This table holds calculated mean nearest-neighbour distances for 9 crystals that contain cobalt. The method was r2SCAN, run in VASP. The mean atomic mass is not a calculated result. It follows from the formula.

| crystal | mean atomic mass (u) | mean nearest-neighbour distance (Å) |
|---|---|---|
| Co4B3 (C2/c) | 38 | 1.950 |
| CoWP (Pnma) | 91 | 2.231 |
| V3Co (Pm-3n) | 53 | 2.378 |
| TiTaNb2Co8 (R3m) | 74 | 2.453 |
| CoNiCuIr (P3m1) | 93 | 2.493 |
| NbCo6Mo (P4/mmm) | 68 | 2.505 |
| InCo2 (P6_3/mmc) | 78 | 2.554 |
| Co2Cu2AgAuSn2 (Pmmm) | 98 | 2.653 |
| CoPt (P4/mmm) | 127 | 2.657 |

The mean nearest-neighbour distance tends to follow the mean atomic mass. It is mostly larger where the mean atomic mass is higher. CoWP and NbCo6Mo break the tendency. With 91 u, the mean atomic mass of CoWP is higher than the 68 u of NbCo6Mo. Its mean nearest-neighbour distance, 2.231 Å, is smaller than the 2.505 Å of NbCo6Mo.